The table below collects the mean nearest-neighbour distance, transverse speed of sound and Poisson's ratio for 8 crystals of space group P-6m2. Every value comes from a PET-MAD-S 1.6 calculation carried out in UPET.

| crystal | mean nearest-neighbour distance (Å) | transverse speed of sound (km/s) | Poisson's ratio |
|---|---|---|---|
| ScZn2Te3F | 2.68 | 1.58 | 0.3914 |
| Ba2Li2CS | 2.63 | 2.29 | 0.2645 |
| TiAl2Ag | 2.79 | 3.08 | 0.2719 |
| BaAlSi | 2.85 | 3.25 | 0.2055 |
| V2SeS | 2.41 | 3.92 | 0.2183 |
| Sc5GaN6 | 2.12 | 4.16 | 0.3079 |
| Ta2VN3 | 2.17 | 4.35 | 0.1879 |
| ZrMo3N4 | 2.20 | 4.37 | 0.2625 |

The mean nearest-neighbour distance is largest for BaAlSi, with 2.85 Å, and smallest for Sc5GaN6, with 2.12 Å. A higher transverse speed of sound mostly goes together with a smaller mean nearest-neighbour distance in this set, with some exceptions. An example that runs the other way is BaAlSi, whose transverse speed of sound of 3.25 km/s is higher than the 1.58 km/s of ScZn2Te3F, while its mean nearest-neighbour distance, 2.85 Å, is larger than the 2.68 Å found for ScZn2Te3F. The same kind of departure appears when ZrMo3N4 is compared with Sc5GaN6. The transverse speed of sound of ZrMo3N4 is higher, at 4.37 km/s versus 4.16 km/s, while its mean nearest-neighbour distance is larger, at 2.20 Å versus 2.12 Å.